# Minimum direct gap, ionisation energy and electron affinity of films with (110) faces that contain selenium

For 10 films with (110) faces that contain selenium, minimum direct gap, ionisation energy and electron affinity were calculated with PBE0@PBE, using GPAW 26.7.0. The results are tabulated below. All structures were relaxed with PBEsol before these calculations.

| crystal | crystal structure | film | minimum direct gap (eV) | ionisation energy (eV) | electron affinity (eV) |
|---|---|---|---|---|---|
| Pb3SeS2(110) | I4/mmm | 11.9 Å | 2.168 | 5.0 | 2.822 |
| Pb3TeSe2(110) | I4/mmm | 6.2 Å | 2.079 | 4.9 | 2.837 |
| ZnSe(110) | – | 8 Å, Se at the surface | 3.635 | 6.8 | 3.139 |
| CdSe(110) | zinc blende | 4.3 Å | 3.449 | 6.6 | 3.198 |
| Pb3Te2Se(110) | I4/mmm | 9.5 Å | 1.718 | 5.0 | 3.267 |
| MgCdSe2(110) | I-42d | 10.6 Å | 3.523 | 7.0 | 3.451 |
| ZnSe2(110) | Pa-3 | 4.4 Å | 2.935 | 6.3 | 3.558 |
| GaAgSe2(110) | I-42d | 8.4 Å | 3.092 | 6.8 | 3.669 |
| In2Se3(110) | Imm2 | 7.7 Å | 2.985 | 6.9 | 3.924 |
| Zn2SeO(110) | – | 8 Å, O at the surface | 2.208 | 6.5 | 4.320 |

A larger minimum direct gap generally goes with a higher ionisation energy, though not in every case. Compare CdSe(110) and In2Se3(110): minimum direct gap is 3.449 eV and 2.985 eV, ionisation energy is 6.6 eV and 6.9 eV. So CdSe(110) has the larger minimum direct gap but the lower ionisation energy. Pb3SeS2(110) (2.168 eV) and Zn2SeO(110) (2.208 eV) are close in minimum direct gap, yet their ionisation energy is 5.0 eV and 6.5 eV.